### Table of band gaps: crystals that contain germanium

The table below lists the band gaps of 11 crystals that contain germanium, as calculated with PBE in ABINIT. The calculations use structures that had previously been relaxed with r2SCAN. Unlike the other columns, the mean atomic mass was not calculated but taken from the formula. Band gaps calculated with PBE are usually smaller than measured ones.

```
crystal              structure  band gap (eV)  mean atomic mass (u)
TiTa2WSi4Ge4              C222          0.000                    83
Zr2Ge2SnC                I-4m2          0.000                    76
LiIn2Ge                Heusler          0.000                    77
Si3Ge5                      Cm          0.164                    56
LiGa2Ge                Heusler          0.000                    55
GeO2                     I-42d          3.879                    35
GeO2                    rutile          1.728                    35
Si2GeO6                   C2/c          3.786                    25
SiGe                  wurtzite          0.451                    50
CsGeI3        cubic perovskite          0.559                   117
Si3Ge                     Pmma          0.487                    39
```

Averaged over the 3 crystals that contain oxygen, the band gap is 3.131 eV. Over the remaining crystals it is 0.208 eV. Crystals with a higher mean atomic mass mostly have a smaller band gap. The tendency has exceptions. One is CsGeI3, which has a higher mean atomic mass than LiGa2Ge (117 u against 55 u) but a band gap of 0.559 eV, larger than the 0.000 eV of LiGa2Ge.